Table of substitution energy and density of states near the Fermi level for point defects in crystals that contain yttrium

The following table gives calculated values for 9 point defects in crystals that contain yttrium: the substitution energy and density of states near the Fermi level, obtained with PBEsol in Quantum ESPRESSO.

| crystal | crystal structure | defect | substitution energy (eV) | DOS within 0.4 eV of the Fermi level (states/eV per atom) |
|---|---|---|---|---|
| YSc2N3 | P-3m1 | Hf-doped, cell of 24 atoms | -0.8 | 0.1 |
| YNi2B2C | I4/mmm | Ti-doped, cell of 30 atoms | 1.4 | 0.4 |
| YSi2 | P6/mmm | In-doped, cell of 24 atoms | 0.7 | 0.5 |
| YIr2 | cubic Laves | Hf-doped, cell of 24 atoms | 0.5 | 0.7 |
| YZn | CsCl type | Al-doped, cell of 32 atoms | -0.2 | 0.9 |
| YOs2 | P6_3/mmc | Hf-doped, cell of 36 atoms | -0.2 | 0.9 |
| YCo4B | P6/mmm | Ca-doped, cell of 36 atoms | 1.3 | 1.1 |
| YNi5 | P6/mmm | Hf-doped, cell of 36 atoms | 0.1 | 1.2 |
| Y2Mg | R32 | La-doped, cell of 24 atoms | 0.0 | 1.3 |

Comparing the density of states near the Fermi level with the substitution energy, no clear pattern appears in these data.

The defects are neutral, and their energies are for atoms exchanged with the pure elements.